## The band gap, density and volume per atom of crystals that contain chlorine, as calculated

Here are 9 crystals that contain chlorine with their band gap, density and volume per atom, calculated with rev-vdW-DF2 using VASP. As for the mean atomic mass, that is taken from the formula rather than calculated.

```
crystal               band gap (eV)  density (g/cm³)  volume per atom (Å³)  mean atomic mass (u)
PbCl2 (CdI2 type)              2.60             5.01                30.755                  92.7
Ca2SnPCl3 (P4/mmm)             0.00             3.00                26.569                  48.0
FeCl3 (P6_3/mcm)               0.00             3.21                20.980                  40.5
Cd2Si2As3Cl3 (Cm)              0.00             4.55                22.351                  61.2
SnCl2 (Pnma)                   3.06             4.05                25.884                  63.2
Ga2BiCl (P-6m2)                0.00             5.43                29.351                  96.0
Ca3Cu2Cl2O4 (I4/mmm)           0.00             4.04                14.294                  34.7
PdBrCl (P2/c)                  0.42             4.87                25.210                  73.9
ZnCl2 (CdI2 type)              4.04             3.56                21.170                  45.4
```

Of all the crystals here, Ga2BiCl has the highest density (5.43 g/cm³) and Ca2SnPCl3 the lowest (3.00 g/cm³). On the whole, the density rises with the mean atomic mass in this table. Ca2SnPCl3 and Ca3Cu2Cl2O4 go the other way. The mean atomic mass is 48.0 u for Ca2SnPCl3 and 34.7 u for Ca3Cu2Cl2O4, so higher for Ca2SnPCl3, but the density of Ca2SnPCl3 is lower, 3.00 g/cm³ against 4.04 g/cm³. Because density is mean atomic mass over volume per atom, the larger volume per atom of Ca2SnPCl3 (26.569 Å³, against 14.294 Å³ for Ca3Cu2Cl2O4) outweighs its heavier atoms. That is why Ca2SnPCl3 is the less dense one.